For 15 films that contain tantalum, the density of states near the Fermi level, work function, surface energy and mean nearest-neighbour distance were calculated with PBE using Quantum ESPRESSO, and the results are collected in the following table.

```
crystal	crystal structure	film	DOS within 0.2 eV of the Fermi level (states/eV per atom)	work function (eV)	surface energy (J/m²)	mean nearest-neighbour distance (Å)
TiTa(010)	Cmmm	13.9 Å	1.8	4.525	2.055	2.76
TiTaW2(010)	Cmm2	6.9 Å	1.3	4.715	2.671	2.72
TaMo2(110)	Fmmm	6.6 Å	1.1	3.931	3.116	2.63
TaWMo(11-20)	P3m1	6.8 Å	1.0	4.696	3.007	2.71
TaW(110)	CsCl type	9.2 Å	0.8	4.755	2.859	2.76
TiTaSiGe(010)	Cm	7.1 Å	0.8	4.254	1.706	2.52
TaVN2(100)	Imm2	5.8 Å	0.8	4.224	2.996	2.03
Ta2RuRe(110)	Heusler	9.0 Å	0.7	4.697	2.558	2.69
Ta2NbGe6(001)	C222	13.6 Å	0.6	4.382	1.736	2.62
TaNbC2(11-20)	P-6m2	9.2 Å	0.6	3.920	2.426	2.17
ScTaGe4(110)	F222	8.9 Å	0.5	3.850	1.440	2.62
TaMoN2(10-10)	P-3m1	7.5 Å	0.5	4.360	2.020	2.14
Ta5NbC6(010)	C2/m	14.3 Å	0.4	4.102	3.280	2.19
TaWN2(11-20)	P3m1	4.6 Å	0.4	3.459	1.285	2.01
ZrTa2C3(010)	Immm	9.1 Å	0.2	3.369	1.467	2.18
```

TaW(110) has the largest work function in the table, 4.755 eV, and ZrTa2C3(010) the smallest work function, 3.369 eV. In most cases, a crystal with a larger mean nearest-neighbour distance also has a larger work function. An exception to the tendency is found in ScTaGe4(110) and TaMoN2(10-10), where the mean nearest-neighbour distance is larger for ScTaGe4(110) (2.62 Å versus 2.14 Å) while the work function of ScTaGe4(110) is smaller (3.850 eV versus 4.360 eV). The 3 crystals that contain carbon have a mean work function of 3.797 eV, the others one of 4.321 eV.